### Computed surface energy and ionisation energy for films with (11-20) faces

The table below lists 10 films with (11-20) faces with their surface energy and ionisation energy, all calculated with r2SCAN in VASP 6.6.1.

```
crystal            crystal structure    film  surface energy (J/m²)  ionisation energy (eV)
Ti2Pt2SiGe(11-20)                R3m   4.2 Å                  2.062                    4.22
CaZnO2(11-20)                   R-3m   8.0 Å                  1.403                    4.10
AlBN2(11-20)                    P3m1  10.0 Å                  1.059                    5.20
GeC5(11-20)                     P3m1   8.3 Å                  0.812                    5.04
Si4C(11-20)                      R3m   3.5 Å                  0.713                    5.22
Li2S(11-20)                 P6_3/mmc   7.8 Å                  0.517                    5.28
Cd4TeS3(11-20)                  R-3m   7.8 Å                  0.506                    5.24
CdZnS2(11-20)                    R3m  11.8 Å                  0.417                    6.24
InAuSb2(11-20)                  P3m1   6.4 Å                  0.252                    4.79
CdTe(11-20)                 wurtzite  13.8 Å                  0.237                    5.61
```

Of all entries, CdZnS2(11-20) has the highest ionisation energy (6.24 eV), while the ionisation energy of CaZnO2(11-20) is lowest (4.10 eV). The surface energy and the ionisation energy tend to move in opposite directions in this table. Si4C(11-20) and InAuSb2(11-20) go against this: the surface energy of Si4C(11-20) is higher (0.713 J/m² against 0.252 J/m²), yet its ionisation energy is higher (5.22 eV against 4.79 eV). For the 3 crystals that contain cadmium, the mean ionisation energy comes to 5.70 eV, compared with 4.84 eV for all other entries.